## Calculated minimum direct gap and energy above the bulk of sheets that contain germanium

The table below lists the minimum direct gap and energy above the bulk of 10 sheets that contain germanium, as calculated with rev-vdW-DF2 in Quantum ESPRESSO 7.5.

```
crystal              form  minimum direct gap (eV)  energy above the bulk (J/m²)
GeSnSeS          3 layers                    1.064                           0.6
GeSnPCl          2 layers                    1.301                           0.3
GeSn3Se4     single layer                    0.681                           0.5
Ge5Sn3Se5S3  single layer                    1.011                           0.5
La2GeI2          2 layers                    0.373                           0.2
Ge2Sb4Te7Se  single layer                    0.653                           0.4
GeIBr            3 layers                    1.817                           0.2
GeSnS2           3 layers                    0.973                           0.6
GeBiSbS4     single layer                    1.072                           0.3
CdGeSe2      single layer                    0.271                           0.3
```

With 1.817 eV, GeIBr shows the largest minimum direct gap of the set, while CdGeSe2, with 0.271 eV, shows the smallest. Comparing the energy above the bulk with the minimum direct gap across the table reveals no evident trend.